Using VASP, we computed the maximum atomic spin moment, maximum gap near the Fermi level and change in volume per atom of 6 point defects in crystals that contain aluminium at the r2SCAN level. The results are listed in the table.

```
crystal,crystal structure,defect,max. spin moment of an atom (μB),max. gap near the Fermi level (eV),change in volume (%)
AlBN2,P3m1,25% Si,0.15,3.025,5.81
AlAgSiO4,I-4,"B-doped, cell of 35 atoms",0.14,2.566,-3.75
LaY2AlO6,R3,"Sr-doped, cell of 30 atoms",0.13,4.458,0.66
AlBO3,R-3c,"Ni-doped, cell of 40 atoms",1.99,4.254,1.03
AlF3,R-3c,"Si-doped, cell of 32 atoms",0.43,6.393,1.57
AlN,rock salt,12.5% Er,2.80,1.515,9.96
```

With a change in volume per atom of 9.96 %, AlN with 12.5% Er stands at the upper end of the range, while B-doped AlAgSiO4, at -3.75 %, marks the lower end. The maximum atomic spin moment and the change in volume per atom are positively correlated: where the maximum atomic spin moment is larger, the change in volume per atom is usually larger too. Comparing Ni-doped AlBO3 and AlBN2 with 25% Si shows a deviation from this behaviour, since Ni-doped AlBO3 combines a larger maximum atomic spin moment (1.99 μB against 0.15 μB) with a change in volume per atom that is smaller (1.03 % against 5.81 %).